# Results for point defects in crystals that contain iron: maximum atomic spin moment and density of states near the Fermi level

The unnamed code was used with LDA to calculate the maximum atomic spin moment and density of states near the Fermi level of 9 point defects in crystals that contain iron. The table gives the results.

| crystal | crystal structure | defect | max. spin moment of an atom (μB) | DOS within 0.4 eV of the Fermi level (states/eV per atom) |
|---|---|---|---|---|
| TiFe2 | P6_3/mmc | 25% V | 0.523 | 1.342 |
| FeS | – | 25% Li, sheet | 0.719 | 0.716 |
| Fe3Ni3Se8 | C2/m | Co-doped, cell of 28 atoms | 0.754 | 0.840 |
| LiFeP | P4/nmm | P vacancy, cell of 23 atoms | 1.263 | 0.571 |
| MnFe | CsCl type | Fe vacancy, cell of 31 atoms | 1.554 | 1.513 |
| FeCoO4 | – | V-doped, sheet, cell of 36 atoms | 1.725 | 0.661 |
| Fe3CoNiPt | P3m1 | Co-on-Fe antisite (next to 3 Co, 6 Fe, 3 Ni and 2 Pt), cell of 36 atoms | 2.530 | 0.962 |
| Fe3CoNi8 | P2/m | Fe-on-Ni antisite (site 2 of 5), cell of 24 atoms | 2.632 | 0.908 |
| FeNiPt2 | P4/mmm | Ga-doped, cell of 32 atoms | 3.014 | 1.001 |

Here the density of states near the Fermi level does not follow the maximum atomic spin moment in any clear pattern. In density of states near the Fermi level, the Fe vacancy in MnFe leads the table with 1.513 states/eV per atom. The P vacancy in LiFeP comes last with 0.571 states/eV per atom.